## Computed values: extinction coefficient at 589 nm and band gap of crystals of two elements

Below you will find 7 crystals of two elements. Their extinction coefficient at 589 nm and band gap were calculated with TASK, and VASP was the program used. These calculations start from structures that had already been relaxed with r2SCAN.

```
crystal,structure,extinction coefficient at 589 nm,band gap (eV)
Ga2S3,Cc,0.0,3.24
TiO2,Pbca,0.0,3.16
In2S3,Cc,0.0,3.02
W2Si,P-31m,2.3,0.00
WO2,Pbca,1.0,0.00
VAg8,I4/mmm,4.5,0.00
VPt8,I4/mmm,5.5,0.00
```

Next, compare band gap and extinction coefficient at 589 nm. In this table, a larger band gap usually goes along with a lower extinction coefficient at 589 nm.